## Maximum gap near the Fermi level, change in volume per atom and maximum atomic spin moment in a set of titanium-doped crystals

What follows is a table of maximum gap near the Fermi level, change in volume per atom and maximum atomic spin moment for 17 titanium-doped crystals, computed with PBEsol in the unnamed code.

<table>
<tr><th>crystal</th><th>crystal structure</th><th>defect</th><th>max. gap near the Fermi level (eV)</th><th>change in volume (%)</th><th>max. spin moment of an atom (μB)</th></tr>
<tr><td>MgTe</td><td>wurtzite</td><td>Ti-doped, cell of 48 atoms</td><td>1.84</td><td>-0.1</td><td>1.594</td></tr>
<tr><td>Sc2AlInO6</td><td>R3</td><td>Ti-doped, cell of 40 atoms</td><td>3.74</td><td>-0.4</td><td>0.618</td></tr>
<tr><td>Mg2AlAgTe4</td><td>I-42m</td><td>Ti-doped, cell of 40 atoms</td><td>1.14</td><td>0.4</td><td>0.887</td></tr>
<tr><td>In2S3</td><td>R-3c</td><td>Ti-doped, cell of 40 atoms</td><td>0.71</td><td>-0.9</td><td>0.562</td></tr>
<tr><td>ScAl2InO6</td><td>R3</td><td>Ti-doped, cell of 40 atoms</td><td>3.40</td><td>1.7</td><td>0.503</td></tr>
<tr><td>MgSe</td><td>zinc blende</td><td>Ti-doped, cell of 54 atoms</td><td>2.46</td><td>0.1</td><td>1.436</td></tr>
<tr><td>YCuO2</td><td>R-3m</td><td>Ti-doped, cell of 28 atoms</td><td>2.14</td><td>-3.7</td><td>0.642</td></tr>
<tr><td>Y2O3</td><td>P-3m1</td><td>Ti-doped, cell of 45 atoms</td><td>3.64</td><td>-0.7</td><td>0.694</td></tr>
<tr><td>YVO4</td><td>I4_1/a</td><td>Ti-doped, cell of 24 atoms</td><td>2.63</td><td>0.8</td><td>0.138</td></tr>
<tr><td>LaVO4</td><td>I4_1/amd</td><td>Ti-doped, cell of 36 atoms</td><td>2.98</td><td>0.7</td><td>0.136</td></tr>
<tr><td>CaF2</td><td>fluorite</td><td>Ti-doped, cell of 48 atoms</td><td>6.02</td><td>-1.1</td><td>1.559</td></tr>
<tr><td>CaAl2O4</td><td>P2_1/m</td><td>Ti-doped, cell of 56 atoms</td><td>3.72</td><td>1.1</td><td>0.623</td></tr>
<tr><td>InP</td><td>zinc blende</td><td>Ti-doped, cell of 32 atoms</td><td>0.95</td><td>-0.8</td><td>0.638</td></tr>
<tr><td>TaNbO5</td><td>P1</td><td>Ti-doped, cell of 42 atoms</td><td>2.69</td><td>-0.5</td><td>0.080</td></tr>
<tr><td>ZnS</td><td>P6_3mc</td><td>Ti-doped, cell of 32 atoms</td><td>1.96</td><td>1.1</td><td>1.319</td></tr>
<tr><td>ScVO4</td><td>I4_1/amd</td><td>Ti-doped, cell of 48 atoms</td><td>2.63</td><td>0.8</td><td>0.109</td></tr>
<tr><td>Ba4Ta2O9</td><td>P6_3/m</td><td>Ti-doped, cell of 30 atoms</td><td>3.99</td><td>-1.0</td><td>0.170</td></tr>
</table>

Ti-doped MgTe has the largest maximum atomic spin moment here (1.594 μB), and Ti-doped TaNbO5 the smallest (0.080 μB). There's no obvious connection between maximum atomic spin moment and maximum gap near the Fermi level in these numbers.